### Calculated effective hole mass, effective electron mass and minimum direct gap of crystals of space group Cc

For 6 crystals of space group Cc we compute the effective hole mass, effective electron mass and minimum direct gap with PBE, using CP2K 2026.2, and collect the results in the table below. All structures enter these calculations after a prior relaxation with PBEsol.

```
crystal,hole mass (mₑ),electron mass (mₑ),minimum direct gap (eV)
BaGa2O4,1.4,0.363,3.08
SrGa2O4,1.4,0.357,2.98
Al2InN3,0.7,0.240,2.10
Cd4SiS6,1.1,0.191,1.53
GaCuSeS,0.2,0.086,0.52
In3AsP2,0.1,0.025,0.31
```

The table shows a general tendency for the minimum direct gap to rise as the effective hole mass rises. Compare Cd4SiS6 with Al2InN3. The effective hole mass of Cd4SiS6 is larger (1.1 mₑ against 0.7 mₑ), while its minimum direct gap is smaller (1.53 eV against 2.10 eV).